We consider 9 crystals that contain sulfur. Their minimum direct gaps, given in the table, are results of evGW0@r2SCAN calculations carried out in VASP 6.6.1. The crystal structures used here had previously been relaxed with HSE06+D3. Unlike the other columns, the mean atomic mass is not calculated but obtained from the formula of each crystal.

\begin{tabular}{lrrr}
\hline
crystal & structure & minimum direct gap (eV) & mean atomic mass (u) \\
\hline
SO2 & Aea2 & 8.18 & 21 \\
CS2 & rutile & 6.42 & 25 \\
H4CSN2 & Pmc2\_1 & 6.35 & 10 \\
GaS & P6\_3/mmc & 3.37 & 51 \\
SnS2 & P6\_3mc & 2.90 & 61 \\
La2Te2S & R-3m & 2.42 & 113 \\
MoS2 & P6\_3/mmc & 2.39 & 53 \\
W2TeSe2S & P3m1 & 1.43 & 114 \\
Bi2Te2S & R-3m & 0.72 & 141 \\
\hline
\end{tabular}

The largest minimum direct gap in the table belongs to SO2 (8.18 eV), the smallest to Bi2Te2S (0.72 eV). In most cases, the crystals whose mean atomic mass is higher are those whose minimum direct gap is smaller. The tendency does not hold in every case. Compare SO2 and H4CSN2: the former has the higher mean atomic mass (21 u against 10 u), but its minimum direct gap is larger (8.18 eV against 6.35 eV).